# Calculated volume per atom and minimum direct gap of crystals that contain selenium

The values in the table are not measured but calculated: volume per atom and minimum direct gap for 7 crystals that contain selenium, obtained with r2SCAN+D3(BJ) in VASP. Unlike the other columns, the mean atomic mass comes straight from the formula and not from the calculations.

\begin{tabular}{lrrrr}
\hline
crystal & structure & volume per atom (Å³) & mean atomic mass (u) & minimum direct gap (eV) \\
\hline
HgSe & P3\_121 & 26.43 & 140 & 1.1 \\
PtSeS & P-3m1 & 19.86 & 102 & 0.8 \\
PtSnSe2S2 & P3m1 & 22.57 & 89 & 1.4 \\
Mo4Se7S & R3m & 20.14 & 81 & 1.5 \\
Mo4Se7S & Pm & 20.15 & 81 & 1.3 \\
W2Mo2SeS7 & P3m1 & 18.22 & 72 & 1.2 \\
SiSe2 & C222\_1 & 27.82 & 62 & 2.3 \\
\hline
\end{tabular}

Of the crystals in the table, SiSe2 has the largest minimum direct gap, 2.3 eV, and PtSeS the smallest, 0.8 eV. On the whole, the minimum direct gap decreases as the mean atomic mass increases. Check PtSnSe2S2 and W2Mo2SeS7 for yourself. PtSnSe2S2 has the higher mean atomic mass (89 u, against 72 u for W2Mo2SeS7), yet its minimum direct gap (1.4 eV) is larger than that of W2Mo2SeS7 (1.2 eV).